**Density, volume per atom and formation energy calculated for crystals that contain antimony**

The following table reports calculated density, volume per atom and formation energy for 9 crystals that contain antimony, obtained with SCAN in VASP. Unlike the other columns, the mean atomic mass does not result from the calculations and is obtained from the formula alone.

```
crystal            density (g/cm³)  volume per atom (Å³)  mean atomic mass (u)  formation energy (eV/atom)
Ca2MgSbN (P4/mmm)              3.9                  20.6                    48                      −1.082
Sb3As (R-3m)                   6.4                  28.5                   110                       0.027
In4SbAs3 (P-43m)               5.6                  29.8                   101                      −0.272
In2SbAs (P-4m2)                5.6                  31.4                   107                      −0.228
Ga3Sb2P (Imm2)                 5.2                  25.5                    81                      −0.216
Zr2AlSb3 (P-4m2)               7.1                  22.4                    96                      −0.637
Ga5Sb2P3 (R3m)                 4.8                  23.5                    69                      −0.249
Sn2SbI (P3m1)                  5.3                  37.8                   122                      −0.110
GaIn2SbP2 (Imm2)               5.1                  26.4                    81                      −0.277
```

A higher density is, for most of the crystals, accompanied by a higher mean atomic mass. Comparing Zr2AlSb3 and Sn2SbI shows a deviation from this behaviour, since Zr2AlSb3 combines a higher density (7.1 g/cm³ against 5.3 g/cm³) with a mean atomic mass that is lower (96 u against 122 u). The comparison between Sn2SbI and Zr2AlSb3 is settled by the space each atom occupies. With a volume per atom of 37.8 Å³ against 22.4 Å³, the atoms of Sn2SbI are spread more widely, so that Sn2SbI is the less dense crystal even though its atoms are heavier, since density is mean atomic mass over volume per atom. Ga3Sb2P and Sn2SbI have nearly the same density (5.2 g/cm³ and 5.3 g/cm³) but clearly different values of the mean atomic mass (81 u and 122 u). The density ranges from 3.9 g/cm³ for Ca2MgSbN to 7.1 g/cm³ for Zr2AlSb3.